### Calculated values for sheets that contain sulfur, band gap, ionisation energy and electron affinity

For 6 sheets that contain sulfur we calculated the band gap, ionisation energy and electron affinity with LDA, using SIESTA 5.4.2. The results are collected in the table below. Keep in mind that the geometries come from an earlier relaxation with PBE+D3(BJ).

<table>
<tr><th>crystal</th><th>form</th><th>band gap (eV)</th><th>ionisation energy (eV)</th><th>electron affinity (eV)</th></tr>
<tr><td>Ga8Se7S</td><td>single layer</td><td>2.01</td><td>6.1</td><td>4.085</td></tr>
<tr><td>Al2SeS</td><td>parallel, Se over S</td><td>1.68</td><td>5.8</td><td>4.116</td></tr>
<tr><td>SnS2</td><td>2 layers</td><td>1.34</td><td>6.8</td><td>5.479</td></tr>
<tr><td>InS</td><td>4 layers</td><td>0.91</td><td>6.0</td><td>5.120</td></tr>
<tr><td>GeSn3Se7S</td><td>single layer</td><td>0.44</td><td>6.1</td><td>5.670</td></tr>
<tr><td>Ta2S5</td><td>single layer</td><td>0.18</td><td>6.1</td><td>5.892</td></tr>
</table>

In most rows, a larger electron affinity is paired with a smaller band gap. Treat this as a tendency, not a rule. When SnS2 and InS are compared, the tendency is reversed: SnS2 has the larger electron affinity, 5.479 eV against 5.120 eV, yet its band gap is larger, 1.34 eV against 0.91 eV. The largest band gap in the table belongs to Ga8Se7S, and the smallest band gap belongs to Ta2S5.